### Calculated change in volume per atom and substitution energy of hafnium-doped crystals that contain carbon

The change in volume per atom and substitution energy of 6 hafnium-doped crystals that contain carbon were computed with SevenNet, using SevenNet-l3i5, and are shown in the following table.

| crystal | crystal structure | defect | change in volume (%) | substitution energy (eV) |
|---|---|---|---|---|
| TaNbC2 | P4/mmm | Hf-doped, cell of 32 atoms | 0.5 | -1.231 |
| NbW2CN2 | P3m1 | Hf-doped, cell of 24 atoms | 0.7 | -0.818 |
| Ta2Nb2C3 | R3m | Hf-doped, cell of 28 atoms | 1.0 | -0.451 |
| CrMoC2 | P6_3/mmc | Hf-doped, cell of 32 atoms | 1.1 | -0.513 |
| TiNbAlC | P-3m1 | Hf-doped, cell of 32 atoms | 1.3 | 0.228 |
| TiC | rock salt | Hf-doped, cell of 32 atoms | 1.7 | 0.205 |

Crystals with a larger change in volume per atom mostly have a higher substitution energy as well. One exception is Hf-doped CrMoC2. Its change in volume per atom is larger than that of Hf-doped Ta2Nb2C3 (1.1 % against 1.0 %), and still its substitution energy, at -0.513 eV, is lower than that of Hf-doped Ta2Nb2C3, at -0.451 eV. The change in volume per atom ranges from 0.5 % for Hf-doped TaNbC2 to 1.7 % for Hf-doped TiC.

The defect energies refer to neutral defects, with atoms exchanged with the pure elements.